## Calculated electron affinity and ionisation energy for films with (110) faces that contain phosphorus

This table lists the electron affinity and ionisation energy of 11 films with (110) faces that contain phosphorus. All values were calculated with PBE0@PBE in GPAW. The structures used here come from an earlier relaxation with PBEsol.

| crystal | crystal structure | film | electron affinity (eV) | ionisation energy (eV) |
|---|---|---|---|---|
| In2SbP(110) | – | 8 Å, Sb at the surface | 3.17 | 4.9 |
| ZnSnP2(110) | I-42d | 8.0 Å | 3.96 | 6.0 |
| GaInP2(110) | Pmn2_1 | 10.7 Å | 2.98 | 5.4 |
| AlP(110) | zinc blende | 5.8 Å | 4.70 | 6.4 |
| Ga5As2P3(110) | – | 10 Å, As at the surface | 3.70 | 5.8 |
| InP(110) | zinc blende | 14.5 Å | 3.60 | 5.9 |
| GaP(110) | zinc blende | 9.6 Å | 3.87 | 6.1 |
| ZnGeP2(110) | I-42d | 7.7 Å | 4.13 | 6.1 |
| In2PN(110) | – | 8 Å, N at the surface | 4.81 | 5.7 |
| In2AsP(110) | – | 9 Å, P at the surface | 3.69 | 5.8 |
| AlGaInSb2P(110) | C222_1 | 17.2 Å | 3.12 | 5.0 |

Compare the electron affinity with the ionisation energy. On the whole, a larger electron affinity comes with a higher ionisation energy. Compare In2PN(110) with GaP(110). The electron affinity is 4.81 eV for In2PN(110) and 3.87 eV for GaP(110). By the tendency, you would expect the opposite of what we find: the ionisation energy of In2PN(110) is lower, 5.7 eV against 6.1 eV. Among the crystals that contain gallium, 4 in all, the mean electron affinity is 3.42 eV. Among the others it is 4.01 eV.